# Point defects in crystals that contain indium: maximum atomic spin moment and maximum gap near the Fermi level

This table gives the maximum atomic spin moment and maximum gap near the Fermi level of 6 point defects in crystals that contain indium. The values come from PBE+D3 calculations run in SIESTA 5.4.2. These calculations start from structures relaxed with PBE.

```
crystal    crystal structure                                      defect  max. spin moment of an atom (μB)  max. gap near the Fermi level (eV)
Al2GaInO6                 R3                  Cd-doped, cell of 40 atoms                             0.133                               2.307
AlInP2                   R3m                  Pb-doped, cell of 28 atoms                             0.203                               0.741
AlGa4InN6               P3m1           Ga interstitial, cell of 37 atoms                             0.266                               0.789
Al3InO6                   R3  Al vacancy (site 1 of 3), cell of 39 atoms                             0.355                               3.390
GaIn3O6                   R3  In vacancy (site 1 of 3), cell of 39 atoms                             0.470                               1.043
MgGaInO4                 R3m                Mg vacancy, cell of 27 atoms                             0.482                               1.459
```

Knowing the maximum gap near the Fermi level of a crystal here gives no clear hint about its maximum atomic spin moment. The largest maximum atomic spin moment in the table belongs to the Mg vacancy in MgGaInO4, at 0.482 μB. The smallest belongs to Cd-doped Al2GaInO6, at 0.133 μB.